## Crystals that contain iron, calculated longitudinal speed of sound, elastic constant C44 and transverse speed of sound

Using UPET with PET-OMat-S, we computed the longitudinal speed of sound, elastic constant C44 and transverse speed of sound of 13 crystals that contain iron. The table gives the values.

| crystal | structure | longitudinal speed of sound (km/s) | C44 (GPa) | transverse speed of sound (km/s) |
|---|---|---|---|---|
| LaFeBiO | P4/nmm | 3.59 | 14 | 1.593 |
| FeSn | CsCl type | 4.57 | 26 | 2.081 |
| Ga3Fe3Co4Ni2 | P-3m1 | 5.25 | 44 | 2.295 |
| VFeSb | half-Heusler | 5.44 | 44 | 2.791 |
| TiFePdSi2 | I-4m2 | 6.20 | 53 | 3.042 |
| CeFeCoP2 | I-4m2 | 5.13 | 54 | 2.808 |
| TmInFe2 | Heusler | 3.09 | 58 | 1.703 |
| LiFe3Co3Si3Ge | R3m | 6.49 | 60 | 3.476 |
| FeNiPt | P3m1 | 4.83 | 69 | 2.530 |
| FeCoNi2 | R-3m | 5.72 | 77 | 3.136 |
| ScAlFe2O6 | R3 | 8.34 | 91 | 4.513 |
| MnFe4Ni3Pt2 | P4mm | 5.14 | 116 | 2.783 |
| AlFeCo2 | P4/mmm | 6.60 | 138 | 3.705 |

In most cases, the crystals with the higher transverse speed of sound also showed the higher elastic constant C44. An exception to this was found in TiFePdSi2 compared with FeNiPt: 3.042 km/s against 2.530 km/s for the transverse speed of sound, which is higher for TiFePdSi2, but 53 GPa against 69 GPa for the elastic constant C44, which is lower for TiFePdSi2. A similar transverse speed of sound did not mean a similar elastic constant C44: VFeSb had 2.791 km/s and 44 GPa, MnFe4Ni3Pt2 had 2.783 km/s and 116 GPa.